# Calculated gap between filled and empty levels, maximum atomic spin moment and defect formation energy of lithium interstitials in crystals that contain oxygen

For 10 lithium interstitials in crystals that contain oxygen, the gap between filled and empty levels, maximum atomic spin moment and defect formation energy were calculated with r2SCAN, using VASP 6.6.1, and the results are collected in the following table.

| crystal | crystal structure | defect | gap between filled and empty levels (eV) | max. spin moment of an atom (μB) | defect formation energy (eV) |
|---|---|---|---|---|---|
| YClO | P4/nmm | Li interstitial, cell of 25 atoms | 0.000 | 0.107 | 2.54 |
| TiO2 | Pbcn | Li interstitial, cell of 25 atoms | 0.000 | 0.145 | -1.01 |
| MgO2 | Pa-3 | Li interstitial, cell of 25 atoms | 0.000 | 0.145 | 1.76 |
| BSbO4 | I-4 | Li interstitial, cell of 25 atoms | 0.508 | 0.232 | -2.76 |
| Y2Ti2O7 | Fd-3m | Li interstitial, cell of 45 atoms | 0.395 | 0.236 | 0.34 |
| YAlO3 | Imma | Li interstitial, cell of 41 atoms | 0.160 | 0.266 | 4.15 |
| CO2 | P4_12_12 | Li interstitial, cell of 25 atoms | 0.026 | 0.293 | 1.16 |
| La2Ti2O7 | Fd-3m | Li interstitial, cell of 45 atoms | 0.000 | 0.484 | 0.33 |
| YScSi2O7 | C2 | Li interstitial, cell of 34 atoms | 0.000 | 0.494 | 1.48 |
| LiLa2FeO6 | R-3 | Li interstitial, cell of 41 atoms | 0.000 | 2.493 | -0.23 |

No clear relation between the defect formation energy and the maximum atomic spin moment is evident in this table. At the extremes of the table are the Li interstitial in LiLa2FeO6, whose maximum atomic spin moment of 2.493 μB is the largest maximum atomic spin moment listed, and the Li interstitial in YClO, whose maximum atomic spin moment of 0.107 μB is the smallest maximum atomic spin moment.

The energies quoted refer to neutral defects and to exchange of atoms with the pure elements.